## Calculated change in volume per atom, maximum gap near the Fermi level, distance to the site's neighbours and maximum atomic spin moment of point defects in crystals that contain titanium

Calculations with PBEsol, carried out in VASP, give the change in volume per atom, maximum gap near the Fermi level, distance to the site's neighbours and maximum atomic spin moment of the 12 point defects in crystals that contain titanium listed below.

| crystal | crystal structure | defect | change in volume (%) | max. gap near the Fermi level (eV) | mean distance to neighbours (Å) | max. spin moment of an atom (μB) |
|---|---|---|---|---|---|---|
| LuScTi2O7 | C2 | 25% V | −0.7 | 2.74 | 1.81 | 0.84 |
| TiNi2O4 | spinel | 25% Al | −1.9 | 0.59 | 1.81 | 1.43 |
| Mg3Ti2O7 | Cmc2_1 | 25% V | −0.9 | 1.73 | 1.93 | 0.89 |
| TiSiO4 | F-43m | In-doped, cell of 24 atoms | 4.1 | 3.76 | 1.98 | 0.10 |
| TiO2 | Imma | 12.5% N, +3% biaxial strain in the (100) plane | 1.4 | 0.83 | 2.00 | 0.47 |
| Zr2HfTiO8 | I-4 | Sb-doped, cell of 48 atoms | 1.1 | 2.23 | 2.03 | 0.24 |
| Li4TiO4 | Cmcm | In-doped, cell of 36 atoms | 2.1 | 4.08 | 2.04 | 0.19 |
| Ba3Ti2SnO9 | Cmm2 | 5.56% N | 0.8 | 1.88 | 2.07 | 0.50 |
| MgTiO3 | R-3 | Cu-doped, cell of 40 atoms | −0.2 | 2.07 | 2.09 | 0.60 |
| TiMnO3 | R3c | Mg-doped, cell of 40 atoms | −0.2 | 0.82 | 2.10 | 4.19 |
| Mg2TiO4 | spinel | 3.12% Cl | 2.1 | 3.53 | 2.39 | 0.52 |
| HfTi3O8 | C222 | P-doped, cell of 36 atoms | 2.0 | 0.98 | 2.41 | 0.29 |

Where the maximum atomic spin moment is larger, the change in volume per atom is mostly smaller. For Mg2TiO4 with 3.12% Cl and Sb-doped Zr2HfTiO8 the tendency does not hold. With 0.52 μB, the maximum atomic spin moment of Mg2TiO4 with 3.12% Cl is larger than the 0.24 μB of Sb-doped Zr2HfTiO8, yet its change in volume per atom, 2.1 %, is larger than 1.1 %.